For 14 crystals of space group Cmcm, the volume per atom and density of states near the Fermi level listed here come from calculations with r2SCAN+rVV10, carried out in the unnamed code. The mean atomic mass does not come from the calculations at all but simply from the composition in the formula.

\begin{tabular}{lrrr}
\hline
crystal & volume per atom (Å³) & DOS within 0.2 eV of the Fermi level (states/eV per atom) & mean atomic mass (u) \\
\hline
ZrCu & 17.21 & 0.88 & 77.4 \\
CuO2 & 9.44 & 0.65 & 31.8 \\
VSi2 & 12.81 & 0.45 & 35.7 \\
SrCuO2 & 13.30 & 0.37 & 45.8 \\
MoSi2 & 13.49 & 0.35 & 50.7 \\
Ag2Sn & 19.50 & 0.27 & 111.5 \\
Ag2Au & 17.06 & 0.27 & 137.6 \\
NiB & 7.85 & 0.26 & 34.8 \\
InAg2 & 18.51 & 0.26 & 110.2 \\
TiSi2 & 14.08 & 0.24 & 34.7 \\
SrCuSO & 18.63 & 0.17 & 49.8 \\
Ge2Te & 27.77 & 0.11 & 91.0 \\
Sn2Te & 36.16 & 0.10 & 121.7 \\
Si2Te & 25.86 & 0.09 & 61.3 \\
\hline
\end{tabular}

Of all the crystals listed, ZrCu has the highest density of states near the Fermi level, namely 0.88 states/eV per atom, and Si2Te the lowest, namely 0.09 states/eV per atom. As a rule, crystals with a larger volume per atom here have a lower density of states near the Fermi level, though the pattern is not without exceptions. The trend does not always hold. ZrCu has a larger volume per atom than NiB (17.21 Å³ against 7.85 Å³), yet its density of states near the Fermi level is higher: 0.88 states/eV per atom compared with 0.26 states/eV per atom. Another counterexample comes from Ag2Sn and TiSi2. Although Ag2Sn has a larger volume per atom (19.50 Å³ versus 14.08 Å³), its density of states near the Fermi level is higher than that of TiSi2, at 0.27 states/eV per atom against 0.24 states/eV per atom. With a volume per atom of 17.21 Å³ for ZrCu and 17.06 Å³ for Ag2Au, the two crystals are nearly matched, but their density of states near the Fermi level is not, at 0.88 states/eV per atom and 0.27 states/eV per atom.